This page collects calculated mean nearest-neighbour distance and bulk modulus for 7 crystals of space group P-6m2. The calculations used rev-vdW-DF2 in VASP. The column for mean atomic mass comes from the formula alone.

```
crystal    mean nearest-neighbour distance (Å)  bulk modulus (GPa)  mean atomic mass (u)
HfSiC2                                  2.0220                 153                    58
ZrSiC2                                  2.0272                 143                    36
AlN                                     1.8187                 104                    20
GaBN2                                   1.6987                 102                    27
BP                                      1.8532                  71                    21
KSn2AsBr2                               3.0920                  31                    85
GaInTe2                                 2.7066                  23                   110
```

On the whole, the mean atomic mass is higher in crystals whose mean nearest-neighbour distance is larger. An example against the trend: ZrSiC2 has a mean nearest-neighbour distance of 2.0272 Å, HfSiC2 one of 2.0220 Å. The mean atomic mass of ZrSiC2 is 36 u, which is lower than 58 u for HfSiC2.